All elastic constant C12, volume per atom and Debye temperature values for the 11 crystals that contain scandium below were calculated in the unnamed code at the PBE level.

<table>
<tr><th>crystal</th><th>structure</th><th>C12 (GPa)</th><th>volume per atom (Å³)</th><th>elastic Debye temperature (K)</th></tr>
<tr><td>Sc3InN4</td><td>I4/mmm</td><td>116.4</td><td>11.89</td><td>709.27</td></tr>
<tr><td>Sc4InN5</td><td>I4/mmm</td><td>72.3</td><td>11.81</td><td>738.53</td></tr>
<tr><td>NaLiSc2Te4</td><td>P4/mmm</td><td>16.7</td><td>26.59</td><td>251.61</td></tr>
<tr><td>Sc2AlBiO6</td><td>R3</td><td>134.7</td><td>12.20</td><td>484.26</td></tr>
<tr><td>Sc3Ru2</td><td>P6_3/m</td><td>79.8</td><td>19.94</td><td>289.86</td></tr>
<tr><td>Sc2VN3</td><td>P-3m1</td><td>124.4</td><td>10.36</td><td>892.16</td></tr>
<tr><td>ScS</td><td>rock salt</td><td>30.4</td><td>17.75</td><td>494.75</td></tr>
<tr><td>LaSc2GaO6</td><td>R3</td><td>133.7</td><td>12.33</td><td>499.51</td></tr>
<tr><td>ScHF</td><td>half-Heusler</td><td>71.9</td><td>11.02</td><td>472.87</td></tr>
<tr><td>ScInN2</td><td>P4/nmm</td><td>63.4</td><td>12.28</td><td>601.42</td></tr>
<tr><td>Sc2HgS4</td><td>P-42m</td><td>26.6</td><td>27.07</td><td>186.45</td></tr>
</table>

In general, a larger volume per atom goes along with a lower Debye temperature in this set. This is not without exceptions. ScInN2, whose volume per atom of 12.28 Å³ is larger than that of ScHF (11.02 Å³), has a Debye temperature of 601.42 K, which is higher than the 472.87 K of ScHF. Of all the crystals in the table, Sc2HgS4 shows the largest volume per atom (27.07 Å³) and Sc2VN3 the smallest (10.36 Å³). Calculations of this kind do not show whether all of these crystals can actually be made, and some of them exist only on paper.